Results for crystals that contain titanium: band gaps

The following table covers 9 crystals that contain titanium. It shows their calculated band gaps, obtained with TASK in VASP 6.6.1. These results rest on structures relaxed with r2SCAN, which is another method than the one used here. The mean atomic mass follows from the formula alone. No calculation of the crystal is needed for it.

\begin{tabular}{lrr}
\hline
crystal & band gap (eV) & mean atomic mass (u) \\
\hline
SrTiO3 (R-3) & 4.585 & 36.7 \\
HfTiPd6 (P4/mmm) & 0.000 & 108.1 \\
Zr2Ti5C3N4 (R3m) & 0.000 & 36.7 \\
TiZnF6 (R-3) & 5.047 & 28.4 \\
TiPd3 (Cu3Au type) & 0.000 & 91.8 \\
Sr2TiO4 (I4/mmm) & 2.856 & 41.0 \\
TiZnO3 (R-3) & 3.947 & 32.2 \\
TiCdN2 (P3m1) & 1.308 & 47.1 \\
Ba2TiTaO6 (Fm-3m) & 0.000 & 59.9 \\
\hline
\end{tabular}

Sorting the rows by band gap reveals a pattern. Crystals whose band gap is larger tend to have a mean atomic mass that is lower, though not in every case. TiCdN2 and Zr2Ti5C3N4 go against this tendency. TiCdN2 has the larger band gap of the two (1.308 eV and 0.000 eV), but its mean atomic mass of 47.1 u is higher than that of Zr2Ti5C3N4, which is 36.7 u.